All values in the table come from SevenNet-0 calculations in SevenNet, and they cover the mean nearest-neighbour distance and surface energy of 9 films with (010) faces.

```
crystal         crystal structure   film  mean nearest-neighbour distance (Å)  surface energy (J/m²)
WMo3(010)                    Cmmm  6.7 Å                                2.668                    3.1
ZnCdSe2(010)                   Cm  4.1 Å                                2.462                    0.2
NiPtGe2(010)               P2_1/m  7.2 Å                                2.389                    0.9
YSc2N3(010)                  Immm  9.3 Å                                2.265                    1.1
ZrHf2CN2(010)                Imm2  9.1 Å                                2.219                    1.3
ZrHfCN(010)                P2_1/m  8.1 Å                                2.201                    2.6
Al3Ga2P4N(010)                 Cm  7.4 Å                                2.170                    0.7
Sn3PbO8(010)                 Cmmm  6.8 Å                                2.057                    0.7
HfSiO4(010)                  Cmmm  9.8 Å                                1.859                    1.3
```

For these crystals, the mean nearest-neighbour distance does not follow the surface energy in any obvious way. Of all the crystals here, WMo3(010) has the largest mean nearest-neighbour distance (2.668 Å) and HfSiO4(010) the smallest (1.859 Å).